**Table: band gaps of crystals with the cubic perovskite structure**

This entry records the band gaps of 7 crystals with the cubic perovskite structure. The values came from DD-RSH-CAM calculations run in VASP 6.6.1. Structures used here came from an earlier relaxation with r2SCAN. The column for mean atomic mass came from the chemical formula alone, not from any calculation.

| crystal | mean atomic mass (u) | band gap (eV) |
|---|---|---|
| ZnTlF3 | 65.35 | 6.423 |
| BaZrO3 | 55.31 | 5.907 |
| KTaO3 | 53.61 | 4.453 |
| LiTaO3 | 47.18 | 4.754 |
| ZnAgF3 | 46.05 | 7.059 |
| RbZnF3 | 41.57 | 10.540 |
| KZnF3 | 32.29 | 10.818 |

Of the crystals in the table, KZnF3 had the largest band gap (10.818 eV) and KTaO3 the smallest band gap (4.453 eV). A higher mean atomic mass tended to go with a smaller band gap in this table.

ZnTlF3 and KTaO3 were one exception. Although ZnTlF3 had the higher mean atomic mass (65.35 u, against 53.61 u for KTaO3), its band gap of 6.423 eV was larger than the 4.453 eV of KTaO3. Mean band gap: 5.038 eV for the 3 crystals that contain oxygen, 8.710 eV for the others.